For this table we took 10 crystals of two elements and ran optB88-vdW calculations in CP2K to get their minimum direct gap, density and volume per atom. Unlike the other columns, the mean atomic mass needed no calculation, since the formula fixed it.

```
crystal	structure	minimum direct gap (eV)	mean atomic mass (u)	density (g/cm³)	volume per atom (Å³)
TiCl4	C2/c	2.33	37.93	2.579	24.4
SF6	Im-3m	5.34	20.86	2.569	13.5
MoS2	P6_3/mmc	1.59	53.36	4.785	18.5
ZrCl4	P2/c	3.45	46.60	2.876	26.9
AuCl	P4_2/ncm	1.62	116.21	7.687	25.1
Si3Sn	Fmm2	0.41	50.74	3.327	25.3
Nb2O5	P2_1/m	2.75	37.97	4.944	12.8
Li2O	antifluorite	5.40	9.96	2.009	8.2
LiBr	rock salt	5.01	43.42	3.497	20.6
Y2O3	R3m	3.09	45.16	4.913	15.3
```

We saw mean atomic mass follow volume per atom in the main, so that a larger volume per atom usually went with a higher mean atomic mass. An exception we marked was TiCl4. Its volume per atom of 24.4 Å³ was larger than the 15.3 Å³ of Y2O3, but its mean atomic mass of 37.93 u came out lower than the 45.16 u of Y2O3. Of all the crystals, ZrCl4 had the largest volume per atom, 26.9 Å³, and Li2O had the smallest volume per atom, 8.2 Å³. AuCl had a volume per atom of 25.1 Å³ and Si3Sn one of 25.3 Å³, nearly equal, yet the mean atomic mass of AuCl was 116.21 u and that of Si3Sn was 50.74 u.